A table of mean nearest-neighbour distance and surface energy for films with (010) faces that contain oxygen

We worked through 18 films with (010) faces that contain oxygen in SevenNet, computing the mean nearest-neighbour distance and surface energy of each with SevenNet-l3i5, and the results went into the table below.

| crystal | crystal structure | film | mean nearest-neighbour distance (Å) | surface energy (J/m²) |
|---|---|---|---|---|
| BaAu2PbO4(010) | C2/m | 5.7 Å | 2.11 | 0.349 |
| Li2PdO2(010) | Immm | 7.6 Å | 1.97 | 0.552 |
| TiTaO4(010) | Cmmm | 3.4 Å | 1.97 | 0.779 |
| ZrO2(010) | P2_1/c | 10.4 Å | 2.06 | 2.020 |
| Ta2O5(010) | Cmmm | 19.5 Å | 1.95 | 0.654 |
| TiO2(010) | Pbca | 9.2 Å | 1.85 | 0.783 |
| Li2CuO2(010) | Immm | 7.4 Å | 1.94 | 0.558 |
| Mg3ZnO4(010) | C2/m | 6.0 Å | 2.01 | 1.777 |
| TiVO4(010) | Cmmm | 6.6 Å | 1.86 | 0.346 |
| TaNb3O8(010) | Cmmm | 10.5 Å | 1.97 | 0.912 |
| Hf2In2O7(010) | C2/m | 4.5 Å | 2.00 | 0.919 |
| TiSiO4(010) | Cmmm | 12.7 Å | 1.82 | 0.836 |
| HfSnO4(010) | Cmmm | 13.7 Å | 2.04 | 1.098 |
| LuTaO4(010) | C2/c | 10.9 Å | 1.94 | 1.286 |
| TiSiN2O(010) | Cc | 5.8 Å | 1.69 | 1.454 |
| BaSrCuO3(010) | Imm2 | 4.0 Å | 2.10 | 0.597 |
| HfTiO4(010) | P2_1/m | 5.5 Å | 1.87 | 0.895 |
| Mg2ZnO3(010) | C2/m | 9.1 Å | 2.06 | 1.717 |

Put side by side, surface energy and mean nearest-neighbour distance showed no clear relation for these crystals. Looking down the mean nearest-neighbour distance column, BaAu2PbO4(010) came out on top with 2.11 Å, while TiSiN2O(010) was at the other end with 1.69 Å.